The table lists lattice parameter c and volume per atom for 12 crystals of space group R-3c, calculated with PBEsol in CP2K 2026.2.

```
crystal,c (Å),volume per atom (Å³)
LiBiSe3,14.1481,24.75
Rh2S3,15.6617,16.07
LaYO3,14.4985,15.27
LuScO3,14.4155,13.16
LiBiO3,14.3318,12.50
CaCO3,16.8912,12.24
IrF3,13.7092,12.00
LuGaO3,12.7898,10.83
ScGaO3,12.8416,10.40
Ga2O3,13.4996,9.88
Al2O3,13.0600,8.67
NaPO3,11.8459,8.18
```

The data show a tendency for a larger lattice parameter c to go with a larger volume per atom. CaCO3 and LiBiSe3 deviate from this tendency. CaCO3 has the larger lattice parameter c of the two (16.8912 Å against 14.1481 Å), yet its volume per atom is smaller than that of LiBiSe3 (12.24 Å³ against 24.75 Å³).